Calculated values of change in volume per atom and distance to the site's neighbours for a set of point defects in crystals that contain oxygen

This table collects 8 point defects in crystals that contain oxygen. Their change in volume per atom and distance to the site's neighbours were calculated with the unnamed plane-wave code at the r2SCAN+rVV10+SOC level.

\begin{tabular}{lrrrr}
\hline
crystal & crystal structure & defect & change in volume (\%) & mean distance to neighbours (Å) \\
\hline
TiO2 & I4\_1/amd & 10\% Pd & 0.46 & 1.98 \\
NbAlO4 & C2/m & 16.7\% Ga & 0.97 & 1.97 \\
ZnO & zinc blende & 12.5\% Pb & 8.04 & 2.25 \\
SnO & P4/nmm & Pb-doped, cell of 32 atoms & 1.10 & 2.36 \\
PbO & P6\_3mc & Sb-doped, cell of 32 atoms & -1.23 & 2.07 \\
GaAgO2 & R-3m & Pb-doped, cell of 52 atoms & 3.01 & 2.20 \\
RuO2 & rutile & 6.25\% Cd & 1.67 & 2.16 \\
PbO2 & Pa-3 & 25\% Ge & -9.03 & 1.92 \\
\hline
\end{tabular}

The largest distance to the site's neighbours in this set belongs to Pb-doped SnO (2.36 Å). The smallest belongs to PbO2 with 25% Ge (1.92 Å). Looking at change in volume per atom and distance to the site's neighbours side by side, most crystals with a larger change in volume per atom also show a larger distance to the site's neighbours. An example that goes the other way: the change in volume per atom of NbAlO4 with 16.7% Ga (0.97 %) is larger than that of Sb-doped PbO (-1.23 %), and still NbAlO4 with 16.7% Ga has a smaller distance to the site's neighbours, 1.97 Å compared with 2.07 Å.